Below are 15 crystals of space group R-3. Their density, formation energy and mean nearest-neighbour distance come from PET-OMat-S calculations carried out in UPET.

```
crystal    density (g/cm³)  formation energy (eV/atom)  mean nearest-neighbour distance (Å)
RbAuC2N2               3.4                      −0.194                               1.6251
CaLi3MnN3              3.0                      −0.739                               1.9443
Ti3CN                  4.8                      −1.119                               2.0964
Hf3CN                 13.0                      −1.107                               2.2532
Zr3CN                  6.6                      −1.093                               2.2811
AsTe3H                 6.4                       0.254                               2.3934
Ti3Ni4                 6.9                      −0.414                               2.4445
Cr2Se3                 5.5                      −0.525                               2.5297
CoCu5Sn6               8.0                      −0.029                               2.5681
NdMo6Se8               7.1                      −0.727                               2.5747
Al10CoW                4.7                      −0.115                               2.6932
Na3YCl6                2.2                      −2.184                               2.6994
PdPt3Bi8              12.3                      −0.188                               2.8131
La3Rh2                 7.7                      −0.654                               2.9296
La3Ir2                 9.9                      −0.695                               2.9412
```

No clear link between formation energy and density can be seen in these values. One element descends its group in the series Ti3CN −1.119 eV/atom, Zr3CN −1.093 eV/atom, Hf3CN −1.107 eV/atom, yet the formation energy goes up and down rather than steadily one way. AsTe3H has the highest formation energy in the table, 0.254 eV/atom, and Na3YCl6 the lowest, −2.184 eV/atom.